I used SevenNet 0.13.0 with SevenNet-l3i5+D3(BJ) to calculate the mean nearest-neighbour distance and density of 18 crystals of two elements. The table collects the results. No calculation was needed for the mean atomic mass, since the formula fixes it.

| crystal | structure | mean atomic mass (u) | mean nearest-neighbour distance (Å) | density (g/cm³) |
|---|---|---|---|---|
| Li2O | antifluorite | 9.96 | 1.970 | 2.1 |
| CaF2 | rutile | 26.02 | 2.252 | 2.7 |
| S3Cl2 | P2_1/c | 33.42 | 2.112 | 2.4 |
| Ga2O3 | R3m | 37.49 | 1.957 | 6.0 |
| SrO2 | I4/mmm | 39.87 | 1.857 | 4.7 |
| ZrO2 | fluorite | 41.07 | 2.218 | 6.1 |
| CsN3 | P4/mmm | 43.73 | 1.712 | 3.2 |
| Y2O3 | P-3m1 | 45.16 | 2.278 | 5.5 |
| SnO2 | rutile | 50.24 | 2.077 | 6.7 |
| GaS | P6_3mc | 50.89 | 2.341 | 4.0 |
| In2O3 | Pbcn | 55.53 | 2.160 | 7.3 |
| CaSe | rock salt | 59.52 | 2.940 | 3.9 |
| La2O3 | Ia-3 | 65.16 | 2.410 | 5.9 |
| KI | CsCl type | 83.00 | 3.675 | 3.6 |
| MoSe2 | P6_3/mmc | 84.63 | 2.531 | 7.0 |
| GaSb | zinc blende | 95.74 | 2.614 | 5.8 |
| InTe | P-6m2 | 121.21 | 2.830 | 5.8 |
| HgTe | zinc blende | 164.09 | 2.837 | 7.8 |

As a rule, the mean atomic mass and the mean nearest-neighbour distance rise together in this table, though not in every case. One deviation concerns CsN3 and CaF2: with 43.73 u against 26.02 u, CsN3 has the higher mean atomic mass, yet its mean nearest-neighbour distance, 1.712 Å, is smaller than the 2.252 Å of CaF2. A similar mean atomic mass does not mean a similar mean nearest-neighbour distance here: KI (83.00 u) and MoSe2 (84.63 u) have a mean nearest-neighbour distance of 3.675 Å and 2.531 Å.